Computed effective hole mass, maximum zone-centre phonon frequency without LO shift and Young's modulus for a set of crystals of three elements

This table collects the calculated effective hole mass, maximum zone-centre phonon frequency without LO shift and Young's modulus of 13 crystals of three elements. VASP serves for all calculations, which use PBE.

| crystal | structure | hole mass (mₑ) | max. phonon at Γ, no LO shift (cm⁻¹) | Young's modulus (GPa) |
|---|---|---|---|---|
| MgPb3Se4 | R-3m | 0.16 | 219.62 | 65 |
| Ga4AsP3 | P-43m | 0.16 | 338.03 | 119 |
| ZnCdSe2 | P3m1 | 0.20 | 195.22 | 50 |
| MgSiAs2 | Pna2_1 | 0.27 | 388.37 | 72 |
| Sc4InN5 | Immm | 0.46 | 605.52 | 321 |
| Cu2IBr | Pmc2_1 | 0.53 | 150.17 | 36 |
| RuTeSe | Pmn2_1 | 0.58 | 246.25 | 179 |
| NaAg3I4 | P-43m | 0.59 | 144.26 | 11 |
| NbCu3S4 | P-43m | 0.83 | 420.91 | 61 |
| CsKTe3 | Cmc2_1 | 0.98 | 147.34 | 15 |
| Zr3GeO8 | Immm | 1.88 | 763.66 | 238 |
| MgPdO2 | Pmna | 1.94 | 607.13 | 97 |
| TaSbO5 | Cmcm | 2.55 | 940.85 | 200 |

The maximum zone-centre phonon frequency without LO shift ranges from 144.26 cm⁻¹ for NaAg3I4 to 940.85 cm⁻¹ for TaSbO5. A higher maximum zone-centre phonon frequency without LO shift mostly goes with a higher Young's modulus in this set. Compared with RuTeSe, NbCu3S4 has a higher maximum zone-centre phonon frequency without LO shift (420.91 cm⁻¹ against 246.25 cm⁻¹), yet a lower Young's modulus (61 GPa against 179 GPa), contrary to the trend. The Young's modulus separates Sc4InN5 (321 GPa) from MgPdO2 (97 GPa), even though their maximum zone-centre phonon frequency without LO shift nearly matches (605.52 cm⁻¹ and 607.13 cm⁻¹). For the 3 entries that contain oxygen, the average maximum zone-centre phonon frequency without LO shift comes to 770.55 cm⁻¹, while the remaining entries average 285.57 cm⁻¹.